The table lists the gap between filled and empty levels and maximum atomic spin moment of 7 point defects in crystals that contain scandium. All values were calculated with HSE06 in VASP. Before these calculations, all structures were relaxed with PBE.

| crystal | crystal structure | defect | gap between filled and empty levels (eV) | max. spin moment of an atom (μB) |
|---|---|---|---|---|
| Sc3Al2InN6 | P3m1 | Hg-doped, cell of 36 atoms | 0.00 | 0.17 |
| ScNbPb2O6 | Amm2 | 16.7% N | 0.82 | 0.56 |
| LuScTa2O8 | P2 | Mo-doped, cell of 24 atoms | 2.10 | 0.84 |
| ScAl2Ga3N6 | P31m | 16.7% Pb | 0.50 | 0.17 |
| ScAlN2 | Cm | 16.7% Sr | 0.45 | 0.49 |
| ScAlGaInS6 | R3 | Mg-doped, cell of 40 atoms | 0.23 | 0.05 |
| YScB2O6 | R-3 | Y vacancy, cell of 39 atoms | 0.00 | 0.34 |

Split the table into the 3 crystals that contain oxygen and the others. The mean gap between filled and empty levels is 0.97 eV in the first group. It is 0.29 eV in the second. The table shows a tendency. A larger maximum atomic spin moment usually comes with a larger gap between filled and empty levels. An exception appears with Hg-doped Sc3Al2InN6 and Mg-doped ScAlGaInS6. With 0.17 μB, Hg-doped Sc3Al2InN6 has the larger maximum atomic spin moment, while Mg-doped ScAlGaInS6 has 0.05 μB. The gap between filled and empty levels of Hg-doped Sc3Al2InN6, 0.00 eV, is smaller than the 0.23 eV of Mg-doped ScAlGaInS6.